**A comparison of effective hole mass and minimum direct gap among crystals of space group Pa-3**

The table below lists the effective hole mass and minimum direct gap of 13 crystals of space group Pa-3, calculated with PBEsol in VASP.

<table>
<tr><th>crystal</th><th>hole mass (mₑ)</th><th>minimum direct gap (eV)</th></tr>
<tr><td>ZnSe2</td><td>0.34</td><td>0.8</td></tr>
<tr><td>CdTe2</td><td>0.28</td><td>0.5</td></tr>
<tr><td>RuS2</td><td>0.90</td><td>0.8</td></tr>
<tr><td>CdSe2</td><td>0.37</td><td>0.7</td></tr>
<tr><td>AlAs</td><td>0.11</td><td>0.3</td></tr>
<tr><td>ZnN2O6</td><td>3.40</td><td>3.4</td></tr>
<tr><td>PtP2</td><td>0.22</td><td>1.6</td></tr>
<tr><td>MgSe2</td><td>0.71</td><td>1.7</td></tr>
<tr><td>MgTe2</td><td>0.60</td><td>1.0</td></tr>
<tr><td>AlP</td><td>0.30</td><td>1.1</td></tr>
<tr><td>AlHO2</td><td>1.08</td><td>5.4</td></tr>
<tr><td>AlN</td><td>0.76</td><td>2.2</td></tr>
<tr><td>ScHO2</td><td>0.92</td><td>4.1</td></tr>
</table>

In this set, a larger effective hole mass generally comes with a larger minimum direct gap, although the relation is not strict. CdSe2 goes against the trend when set beside PtP2. Its effective hole mass is larger, 0.37 mₑ against 0.22 mₑ, while its minimum direct gap is smaller, 0.7 eV against 1.6 eV.